### Computed density of states near the Fermi level and Fermi velocity for crystals with the zinc-blende structure

The density of states near the Fermi level and Fermi velocity given here for 6 crystals with the zinc-blende structure are results of r2SCAN+rVV10 calculations run in VASP. The geometries used here come from an earlier relaxation with PBEsol. The mean atomic mass is fixed by the formula of each crystal.

| crystal | DOS within 0.2 eV of the Fermi level (states/eV per atom) | mean Fermi velocity (×10⁵ m/s) | mean atomic mass (u) |
|---|---|---|---|
| NbN | 0.66 | 3.90 | 53.46 |
| TaN | 0.58 | 4.19 | 97.48 |
| CoGe | 0.57 | 5.37 | 65.78 |
| TiN | 0.38 | 5.62 | 30.94 |
| ZrN | 0.32 | 7.08 | 52.62 |
| HfN | 0.29 | 7.96 | 96.25 |

The highest density of states near the Fermi level in the table belongs to NbN, at 0.66 states/eV per atom, and the lowest to HfN, at 0.29 states/eV per atom. The order by density of states near the Fermi level is the exact reverse of the order by Fermi velocity. The series TiN 0.38 states/eV per atom, ZrN 0.32 states/eV per atom, HfN 0.29 states/eV per atom shows a density of states near the Fermi level that falls with every step down the group.